Table of effective electron mass and volume per atom for crystals that contain sodium

This exercise uses 7 crystals that contain sodium. Their effective electron mass and volume per atom come from calculations with r2SCAN in VASP. Note the mean atomic mass column. It is taken from the formula, not from the calculations.

| crystal | electron mass (mₑ) | volume per atom (Å³) | mean atomic mass (u) |
|---|---|---|---|
| NaLiTa2O6 (Cmmm) | 0.451 | 11.638 | 48.8 |
| NaLiO2 (P6_3/mmc) | 1.271 | 10.196 | 15.5 |
| NaF (rock salt) | 0.570 | 12.025 | 21.0 |
| Na2HgO2 (I4/mmm) | 0.665 | 15.226 | 55.7 |
| NaCuBr2 (R-3m) | 0.274 | 22.295 | 61.6 |
| Na2HgSe2 (I4/mmm) | 0.296 | 29.410 | 80.9 |
| Na2SnAs2 (Ibam) | 0.535 | 28.146 | 62.9 |

As a rule, the effective electron mass is smaller in the crystals whose mean atomic mass is higher. The rule is not strict. Na2HgO2 has a higher mean atomic mass than NaLiTa2O6 (55.7 u against 48.8 u). Yet its effective electron mass is larger: 0.665 mₑ against 0.451 mₑ. On average, the effective electron mass is 0.796 mₑ for the crystals that contain oxygen, of which there are 3. It is 0.419 mₑ for the rest. The effective electron mass ranges from 0.274 mₑ for NaCuBr2 to 1.271 mₑ for NaLiO2.